Computed formation energy, volume per atom and density of selected crystals of space group I4/mcm

The following table gives calculated formation energy, volume per atom and density for 7 crystals of space group I4/mcm. The calculations used LDA and were carried out with GPAW. Mean atomic masses are derived from the formulas and do not depend on the calculations.

| crystal | formation energy (eV/atom) | volume per atom (Å³) | mean atomic mass (u) | density (g/cm³) |
|---|---|---|---|---|
| MgTiO3 | -3.06 | 10.070 | 24.0 | 3.96 |
| CaTiO3 | -3.51 | 10.774 | 27.2 | 4.19 |
| SrTiO3 | -3.54 | 11.483 | 36.7 | 5.31 |
| CsPbBr3 | -1.55 | 36.989 | 116.0 | 5.21 |
| TlS | -0.28 | 23.979 | 118.2 | 8.19 |
| AlAu2 | -0.29 | 17.331 | 140.3 | 13.44 |
| Au2Sn | -0.10 | 20.423 | 170.9 | 13.89 |

As a tendency, the mean atomic mass is higher for crystals whose volume per atom is larger. The tendency does not hold for CsPbBr3 and AlAu2. Although the volume per atom of CsPbBr3 is larger (36.989 Å³ compared with 17.331 Å³), its mean atomic mass, 116.0 u, is lower than that of AlAu2, 140.3 u. Averaged over the 3 crystals that contain oxygen, the volume per atom is 10.776 Å³, while the remaining crystals average 24.680 Å³.